## Mean nearest-neighbour distance and surface energy of films that contain tellurium

Calculations with MACE-MPA-0 in MACE gave the mean nearest-neighbour distance and surface energy listed here for 16 films that contain tellurium.

| crystal | crystal structure | film | mean nearest-neighbour distance (Å) | surface energy (J/m²) |
|---|---|---|---|---|
| Al2CuAgTe4(100) | I-42m | 9.1 Å | 2.5880 | 0.612 |
| ScTe(10-10) | NiAs type | 14.0 Å | 2.9047 | 0.572 |
| CrTe(10-10) | NiAs type | 14.3 Å | 2.8333 | 0.464 |
| PtTe2(11-20) | CdI2 type | 4.1 Å | 2.5884 | 0.455 |
| PdTe2(111) | Pa-3 | 7.6 Å | 2.6807 | 0.425 |
| ZnBe3TeSe2S(010) | Cm | 7.6 Å | 2.1694 | 0.419 |
| Cd4TeS3(11-20) | R-3m | 9.7 Å | 2.6873 | 0.378 |
| Zn4CdTeS4(010) | R3m | 6.0 Å | 2.3651 | 0.291 |
| MgTe(10-10) | wurtzite | 11.9 Å | 2.7650 | 0.285 |
| Ni3Te2(100) | P2_1/m | 12.2 Å | 2.5266 | 0.268 |
| CuBiTeO(100) | P4/nmm | 8.0 Å | 2.3552 | 0.257 |
| AuSbTe2(11-20) | R3m | 8.3 Å | 2.7488 | 0.239 |
| ZnCd2TeSe2(11-20) | P3m1 | 4.4 Å | 2.5502 | 0.197 |
| ZnTe(110) | zinc blende | 8.7 Å | 2.6374 | 0.196 |
| GaIn2Te3(100) | Immm | 8.7 Å | 2.9173 | 0.192 |
| Ge2TeSe(11-20) | R3m | 4.1 Å | 2.6590 | 0.154 |

Here the mean nearest-neighbour distance shows no consistent relation to the surface energy. GaIn2Te3(100) has the largest mean nearest-neighbour distance, 2.9173 Å, while ZnBe3TeSe2S(010) has the smallest, 2.1694 Å.